Overview of elastic constant C11, c-axis lattice thermal conductivity at 300 K and elastic constant C12 for crystals of two elements

This page gives calculated elastic constant C11, c-axis lattice thermal conductivity at 300 K and elastic constant C12 for 9 crystals of two elements. The calculations were done in VASP at the r2SCAN level.

| crystal | C11 (GPa) | c-axis lattice thermal conductivity at 300 K (W/(m K)) | C12 (GPa) |
|---|---|---|---|
| SiC (P6_3mc) | 523.8 | 343.47 | 109.6 |
| MoN2 (P6_3/mmc) | 545.8 | 129.71 | 191.8 |
| MgO (P4_2/mnm) | 135.8 | 98.91 | 103.6 |
| Si7C (I-42m) | 201.9 | 88.00 | 74.1 |
| Si5Ge (P3m1) | 192.2 | 54.81 | 49.9 |
| ZnO (wurtzite) | 196.1 | 51.02 | 137.3 |
| Si5Sn (P3m1) | 164.1 | 28.83 | 43.9 |
| CdO (wurtzite) | 141.7 | 21.38 | 111.1 |
| SiO2 (P3_221) | 86.2 | 10.11 | 7.9 |

In terms of c-axis lattice thermal conductivity at 300 K, SiO2 sits at the low end with 10.11 W/(m K) and SiC at the high end with 343.47 W/(m K). On the whole, the elastic constant C11 and the c-axis lattice thermal conductivity at 300 K go up together: a higher elastic constant C11 tends to come with a higher c-axis lattice thermal conductivity at 300 K. ZnO and MgO do not follow this. The elastic constant C11 of ZnO is higher (196.1 GPa versus 135.8 GPa), but its c-axis lattice thermal conductivity at 300 K of 51.02 W/(m K) is lower than the 98.91 W/(m K) of MgO.